Crystals with the fluorite structure and their Fermi velocity and density of states near the Fermi level

Below are 12 crystals with the fluorite structure. Their Fermi velocity and density of states near the Fermi level were calculated with r2SCAN. The program was VASP. Before these calculations, all structures were relaxed with PBEsol. The mean atomic mass was not calculated. It is taken from the formula.

```
crystal  mean Fermi velocity (×10⁵ m/s)  mean atomic mass (u)  DOS within 0.2 eV of the Fermi level (states/eV per atom)
CoRu2                              3.50                 87.02                                                      1.177
LaH2                               5.47                 46.98                                                      0.294
RhO2                               4.68                 44.97                                                      0.448
IrSn2                              8.20                143.21                                                      0.397
CoNi2                              1.62                 58.77                                                      1.576
CoAg2                              9.55                 91.56                                                      0.314
LuH2                               7.75                 59.00                                                      0.178
CoMo2                              3.42                 83.61                                                      1.225
RhMo2                              3.87                 98.27                                                      1.013
IrMo2                              4.02                128.04                                                      0.852
TiH2                               2.00                 16.63                                                      0.542
PrO2                               0.93                 57.64                                                      1.466
```

No crystal in the table has a density of states near the Fermi level above that of CoNi2, which is 1.576 states/eV per atom. No crystal has one below that of LuH2, which is 0.178 states/eV per atom. Crystals with a higher density of states near the Fermi level mostly have a lower Fermi velocity.

An exception is CoRu2. Its density of states near the Fermi level of 1.177 states/eV per atom is higher than the 0.542 states/eV per atom of TiH2. Its Fermi velocity of 3.50 ×10⁵ m/s is higher than the 2.00 ×10⁵ m/s of TiH2. The density of states near the Fermi level falls steadily in the series CoMo2 1.225 states/eV per atom, RhMo2 1.013 states/eV per atom, IrMo2 0.852 states/eV per atom. Here one element is replaced by heavier members of its group. Group the crystals by whether they contain hydrogen. There are 3 that do, with a mean density of states near the Fermi level of 0.338 states/eV per atom. The others have a mean density of states near the Fermi level of 0.941 states/eV per atom.